# The minimum direct gaps of crystals of space group Imm2

Using GPAW and PBE0@PBE, we calculated the minimum direct gaps for 15 crystals of space group Imm2, and the table shows the results. For the geometry, an earlier relaxation with r2SCAN was used. The average atomic mass comes from the chemical formula rather than from the calculations.

| crystal | mean atomic mass (u) | minimum direct gap (eV) |
|---|---|---|
| NaNO2 | 17.2 | 5.34 |
| B3As2N | 32.7 | 2.16 |
| Al2BAsP2 | 33.6 | 2.78 |
| AlIn2N3 | 49.8 | 2.17 |
| BaSrZr2O6 | 50.3 | 6.13 |
| AlIn2P3 | 58.3 | 2.70 |
| AlGaInAs3 | 72.7 | 1.81 |
| AlGa2SbAs2 | 73.0 | 1.73 |
| AlIn2SbP2 | 73.4 | 1.60 |
| AlIn2As3 | 80.2 | 1.58 |
| Al2Ga3Sb5 | 87.2 | 1.67 |
| Al2InSb3 | 89.0 | 2.01 |
| Al2In3Sb5 | 100.7 | 1.42 |
| AlIn2Sb3 | 103.7 | 1.32 |
| MgZnHgTe3 | 112.2 | 2.12 |

There is a clear tendency here for a larger minimum direct gap to come with a lower mean atomic mass. The trend does not hold for MgZnHgTe3 and AlIn2SbP2. With 2.12 eV against 1.60 eV, MgZnHgTe3 is the one whose minimum direct gap is larger, but its mean atomic mass is higher (112.2 u against 73.4 u). Averaged over the 11 crystals that contain aluminium, the minimum direct gap is 1.89 eV. Averaged over all the others, it is 3.94 eV. In AlIn2N3 2.17 eV, AlIn2P3 2.70 eV, AlIn2As3 1.58 eV, AlIn2Sb3 1.32 eV, only one element changes as it moves down its group, and the minimum direct gap does not follow a single trend.